### Films that contain oxygen: electron affinity, ionisation energy and band gap

We calculate the electron affinity, ionisation energy and band gap of 14 films that contain oxygen with PBE, running GPAW 26.7.0, and collect the results in this table. The calculations start from structures already relaxed with PBEsol.

| crystal | crystal structure | film | electron affinity (eV) | ionisation energy (eV) | band gap (eV) |
|---|---|---|---|---|---|
| Y2Si3N4O3(100) | P-42_1m | 11.4 Å | 2.893 | 4.558 | 1.7 |
| Hf3Sn2O10(100) | – | 9 Å, Sn at the surface | 4.926 | 5.485 | 0.6 |
| Nb2O5(010) | Pmmn | 12.9 Å | 4.716 | 5.767 | 1.1 |
| LiAlO2(11-20) | R-3m | 5.6 Å | 2.393 | 5.880 | 3.5 |
| Li2CO3(001) | C2/c | 8.4 Å | 0.984 | 6.040 | 5.1 |
| CaTiO3(001) | Pnma | 10.7 Å | 3.327 | 6.134 | 2.8 |
| ScGa2InO6(100) | – | 13 Å, Sc at the surface | 3.922 | 6.412 | 2.5 |
| GaInO3(001) | C2/m | 11.8 Å | 5.951 | 6.516 | 0.6 |
| AlHO2(001) | Pa-3 | 4.8 Å | 2.421 | 6.756 | 4.3 |
| SiGeO4(100) | Pmn2_1 | 8.3 Å | 5.674 | 6.844 | 1.2 |
| Al2O3(11-20) | R-3c | 7.2 Å | 3.761 | 6.950 | 3.2 |
| Zr3Ge2O10(001) | – | 8 Å, Ge at the surface | 4.474 | 6.997 | 2.5 |
| Ga2O3(10-11) | R-3c | 4.1 Å | 4.676 | 7.011 | 2.3 |
| CO2(001) | P4_12_12 | 5.6 Å | 3.195 | 8.583 | 5.4 |

The electron affinity and the band gap tend to move in opposite directions: a larger electron affinity usually comes with a smaller band gap. The tendency does not hold for Al2O3(11-20) and Y2Si3N4O3(100). Although Al2O3(11-20) has a larger electron affinity (3.761 eV, against 2.893 eV for Y2Si3N4O3(100)), its band gap of 3.2 eV is larger than the 1.7 eV of Y2Si3N4O3(100).